Calculated density and degree of spin polarisation near the Fermi level of crystals of three elements

The density and degree of spin polarisation near the Fermi level given here for 14 crystals of three elements come from rev-vdW-DF2 calculations in VASP 6.6.1.

| crystal | structure | density (g/cm³) | degree of spin polarisation (%) |
|---|---|---|---|
| CrFeSe2 | P-4m2 | 5.90 | 2.5 |
| Mn2Sb2Te5 | P-3m1 | 6.39 | 12.8 |
| MoSn2Se6 | C2/m | 6.14 | 17.8 |
| Fe2PBr | P4mm | 5.23 | 23.7 |
| TlCo2S2 | I4/mmm | 7.32 | 24.5 |
| FeCuI4 | Cm | 5.78 | 38.5 |
| Cr2SeS | P4mm | 5.09 | 46.4 |
| Cr2TeSe | P4mm | 6.38 | 47.1 |
| MnPTe3 | R-3 | 6.33 | 55.8 |
| V2Ge2O5 | P-3m1 | 5.04 | 64.1 |
| Hf2VSe6 | P-3m1 | 7.03 | 66.3 |
| CrMoTe4 | P-6m2 | 7.17 | 67.5 |
| CrSbI | P-6m2 | 5.80 | 77.4 |
| FeBi2Se4 | R-3m | 7.32 | 93.0 |

Of these crystals, FeBi2Se4 has the highest degree of spin polarisation near the Fermi level, at 93.0 %, and CrFeSe2 the lowest degree of spin polarisation near the Fermi level, at 2.5 %. Knowing the density says little here about the degree of spin polarisation near the Fermi level. Mn2Sb2Te5 and MnPTe3 have nearly the same density (6.39 g/cm³ and 6.33 g/cm³) but clearly different degree of spin polarisation near the Fermi level (12.8 % and 55.8 %).